### Table of density, maximum zone-centre phonon frequency without LO shift and mean nearest-neighbour distance for crystals that contain oxygen

For 6 crystals that contain oxygen, the table gives the density, maximum zone-centre phonon frequency without LO shift and mean nearest-neighbour distance as calculated with PET-MAD-S 1.6 in UPET 0.3.1. Mean atomic masses come from the formulas, not from the calculations.

| crystal | density (g/cm³) | max. phonon at Γ, no LO shift (cm⁻¹) | mean atomic mass (u) | mean nearest-neighbour distance (Å) |
|---|---|---|---|---|
| BaSrTi2O6 (P4/mmm) | 5.61 | 695 | 41.67 | 2.126 |
| Ta2NbPO10 (Amm2) | 5.07 | 1071 | 46.13 | 1.758 |
| ZrGeO4 (Cmmm) | 5.69 | 814 | 37.98 | 1.931 |
| ZrO2 (P4_2/nmc) | 6.03 | 647 | 41.07 | 2.071 |
| HfSiSn2O8 (R3m) | 3.12 | 1093 | 47.67 | 1.784 |
| Ta2O5 (Cmmm) | 7.60 | 821 | 63.13 | 1.934 |

On the whole, the maximum zone-centre phonon frequency without LO shift is lower where the mean nearest-neighbour distance is larger. Not all crystals follow this. BaSrTi2O6 has a larger mean nearest-neighbour distance than ZrO2 (2.126 Å against 2.071 Å) but a higher maximum zone-centre phonon frequency without LO shift (695 cm⁻¹ against 647 cm⁻¹). BaSrTi2O6 tops the table in mean nearest-neighbour distance with 2.126 Å, while Ta2NbPO10 is at the bottom with 1.758 Å.